Calculated densities of states near the Fermi level of crystals of space group P4/mmm

This table collects calculated densities of states near the Fermi level for 11 crystals of space group P4/mmm. The calculations were carried out in GPAW 26.7.0 with LDA. All structures had first been relaxed with PBEsol, and these relaxed structures were then used for the calculations. Unlike the other columns, the mean atomic mass comes straight from the formula rather than from the calculations.

| crystal | DOS within 0.2 eV of the Fermi level (states/eV per atom) | mean atomic mass (u) |
|---|---|---|
| Sr2MnFeO6 | 0.36 | 38 |
| BaAl2SnO6 | 0.21 | 41 |
| Sr2NbSnO6 | 0.32 | 48 |
| Ba2TiNbO6 | 0.20 | 51 |
| Ba2TaVO6 | 0.30 | 60 |
| Al4CuPt | 0.36 | 61 |
| Ca2CoAg | 0.97 | 62 |
| MnZn2 | 0.87 | 62 |
| Al5NiW2 | 0.58 | 70 |
| Sc2V2CuPt | 0.95 | 75 |
| Ta3GaRu2 | 0.68 | 136 |

In most cases a higher density of states near the Fermi level goes with a higher mean atomic mass. One exception concerns Sr2MnFeO6 and Ba2TiNbO6. The density of states near the Fermi level is higher for Sr2MnFeO6 (0.36 states/eV per atom) than for Ba2TiNbO6 (0.20 states/eV per atom), while the mean atomic mass of Sr2MnFeO6, at 38 u, is lower than that of Ba2TiNbO6, at 51 u.